Calculated minimum optical phonon frequency, maximum zone-centre phonon frequency without LO shift and volume per atom of crystals of space group Pmm2 that contain zinc

Listed below are 13 crystals of space group Pmm2 that contain zinc together with their minimum optical phonon frequency, maximum zone-centre phonon frequency without LO shift and volume per atom, as calculated with PBEsol in VASP 6.6.1.

```json
[
  {"crystal": "MgZnHg2Te4", "min. optical phonon at Γ (cm⁻¹)": 19.21, "max. phonon at Γ, no LO shift (cm⁻¹)": 270, "volume per atom (Å³)": 32.56},
  {"crystal": "MgZn5Te6", "min. optical phonon at Γ (cm⁻¹)": 33.81, "max. phonon at Γ, no LO shift (cm⁻¹)": 269, "volume per atom (Å³)": 28.82},
  {"crystal": "Zn3HgTe2Se2", "min. optical phonon at Γ (cm⁻¹)": 22.81, "max. phonon at Γ, no LO shift (cm⁻¹)": 210, "volume per atom (Å³)": 26.66},
  {"crystal": "ZnHgTeS", "min. optical phonon at Γ (cm⁻¹)": 31.78, "max. phonon at Γ, no LO shift (cm⁻¹)": 241, "volume per atom (Å³)": 26.43},
  {"crystal": "ZnCdSeS", "min. optical phonon at Γ (cm⁻¹)": 59.57, "max. phonon at Γ, no LO shift (cm⁻¹)": 270, "volume per atom (Å³)": 23.48},
  {"crystal": "Mg3ZnSeS3", "min. optical phonon at Γ (cm⁻¹)": 64.49, "max. phonon at Γ, no LO shift (cm⁻¹)": 354, "volume per atom (Å³)": 22.47},
  {"crystal": "Zn3HgSe2S2", "min. optical phonon at Γ (cm⁻¹)": 28.65, "max. phonon at Γ, no LO shift (cm⁻¹)": 302, "volume per atom (Å³)": 22.25},
  {"crystal": "Zn4SeS3", "min. optical phonon at Γ (cm⁻¹)": 61.85, "max. phonon at Γ, no LO shift (cm⁻¹)": 328, "volume per atom (Å³)": 19.99},
  {"crystal": "Hf3Zn", "min. optical phonon at Γ (cm⁻¹)": 53.29, "max. phonon at Γ, no LO shift (cm⁻¹)": 153, "volume per atom (Å³)": 19.64},
  {"crystal": "V3Zn", "min. optical phonon at Γ (cm⁻¹)": -143.43, "max. phonon at Γ, no LO shift (cm⁻¹)": 279, "volume per atom (Å³)": 13.16},
  {"crystal": "Zn3CdO4", "min. optical phonon at Γ (cm⁻¹)": 63.85, "max. phonon at Γ, no LO shift (cm⁻¹)": 527, "volume per atom (Å³)": 12.81},
  {"crystal": "Mg3ZnO4", "min. optical phonon at Γ (cm⁻¹)": 90.80, "max. phonon at Γ, no LO shift (cm⁻¹)": 549, "volume per atom (Å³)": 11.12},
  {"crystal": "Na2ZnGeO4", "min. optical phonon at Γ (cm⁻¹)": -286.26, "max. phonon at Γ, no LO shift (cm⁻¹)": 612, "volume per atom (Å³)": 10.52}
]
```

Crystals with a larger volume per atom mostly show a lower maximum zone-centre phonon frequency without LO shift, even if a few do not follow this pattern. A counterexample is provided by MgZnHg2Te4 and Hf3Zn. With a volume per atom of 32.56 Å³, MgZnHg2Te4 lies above Hf3Zn at 19.64 Å³, but its maximum zone-centre phonon frequency without LO shift, at 270 cm⁻¹, is higher than the 153 cm⁻¹ found for Hf3Zn. A further exception involves Mg3ZnSeS3 and V3Zn: Mg3ZnSeS3 has the larger volume per atom (22.47 Å³ against 13.16 Å³), yet its maximum zone-centre phonon frequency without LO shift is higher than that of V3Zn (354 cm⁻¹ against 279 cm⁻¹). In this set, no crystal exceeds MgZnHg2Te4 in volume per atom (32.56 Å³), and none falls below Na2ZnGeO4 (10.52 Å³).

By convention, imaginary phonon frequencies are reported as negative numbers, as in the table here. Any such entry means that the structure is not stable in the given form.